We calculated the elastic constant C13 and maximum zone-centre phonon frequency without LO shift of 10 crystals of space group R3m with PBE, using the unnamed plane-wave code, and list them in the following table.

| crystal | C13 (GPa) | max. phonon at Γ, no LO shift (cm⁻¹) |
|---|---|---|
| TaAlWC | 131 | 692.7 |
| V2MnCoAs2 | 123 | 331.8 |
| HfAlWC | 105 | 663.3 |
| YSc3GaN5 | 87 | 621.9 |
| YSc2AlN4 | 87 | 652.0 |
| Ti2GaNi2P | 86 | 312.6 |
| ScZnTlO4 | 84 | 549.4 |
| B4P3N | 53 | 958.9 |
| CaSiGe | 23 | 317.7 |
| InBSbAs | 18 | 675.6 |

The values of elastic constant C13 scatter without a clear dependence on maximum zone-centre phonon frequency without LO shift. For HfAlWC and InBSbAs, the maximum zone-centre phonon frequency without LO shift is almost the same, 663.3 cm⁻¹ and 675.6 cm⁻¹, whereas the elastic constant C13 is clearly different, 105 GPa and 18 GPa. For the 3 crystals that contain nitrogen, the mean maximum zone-centre phonon frequency without LO shift comes to 744.3 cm⁻¹. The other crystals average 506.2 cm⁻¹. Of all entries, B4P3N has the highest maximum zone-centre phonon frequency without LO shift, at 958.9 cm⁻¹, and Ti2GaNi2P the lowest maximum zone-centre phonon frequency without LO shift, at 312.6 cm⁻¹.